This table contains calculated values of the band gap and volume per atom for 13 crystals that contain gallium. The calculations were made with PBE in VASP.

```
crystal,structure,band gap (eV),volume per atom (Å³)
YAl2GaO6,R3,4.05,10.338
MgZn4GaOs2,R-3m,0.00,14.694
AlGaPN,P-6m2,0.00,15.896
Ga2TeN,R-3m,0.00,17.709
GaAg2Sn,P-6m2,0.00,20.459
Ga5AsP4,Imm2,1.22,21.384
Al2Ga5InP8,Cm,1.17,21.515
Al2Ga3InAs5N,Cm,0.00,22.207
Ga8SbAsP6,Cm,0.36,22.211
Al3Ga2As3P2,Cm,1.44,22.464
Ga2InAs3,Cmc2_1,0.00,25.637
AlGa2Sb3,Imm2,0.20,30.083
GaTlTeSe,Ima2,0.51,30.157
```

For these crystals, the volume per atom shows no clear dependence on the band gap.